Table of maximum atomic spin moments for crystals that contain cobalt

Below you find the maximum atomic spin moments of 8 crystals that contain cobalt. None of these values were measured. They were calculated with MS2 in VASP. The crystal structures were relaxed before these calculations. This was done with another method, PBEsol. The column with the mean atomic mass needs no calculation. You can get it from the formula alone.

```
crystal              mean atomic mass (u)  max. spin moment of an atom (μB)
CoNiCuPt (Pmmm)                        94                              2.03
FeCoNiPt (Pmmm)                        92                              3.03
CoNi2Cu (I-4m2)                        60                              1.91
Co6Cu (Cmcm)                           60                              1.85
MnCo6 (Cmcm)                           58                              1.75
FeCoNi2 (Pmm2)                         58                              2.94
Ti3Co3SiGe2 (P-62m)                    55                              0.34
FeCoB2 (Pmn2_1)                        34                              1.47
```

There is a tendency in the table. Crystals with a larger maximum atomic spin moment generally show a higher mean atomic mass. It holds for most crystals, but not necessarily for all. The trend has exceptions, and FeCoNi2 and CoNi2Cu are one example. FeCoNi2 has a larger maximum atomic spin moment than CoNi2Cu (2.94 μB versus 1.91 μB). Still, the mean atomic mass of FeCoNi2 is lower (58 u versus 60 u). Which crystal has the largest maximum atomic spin moment? The answer is FeCoNiPt, with 3.03 μB. The smallest maximum atomic spin moment is found for Ti3Co3SiGe2, with 0.34 μB. The table contains 4 crystals that contain nickel. For these, the mean maximum atomic spin moment comes to 2.48 μB. For all others it comes to 1.35 μB.

Not every crystal here has been made. Some exist only on paper, and calculations of this kind cannot tell us which ones can be.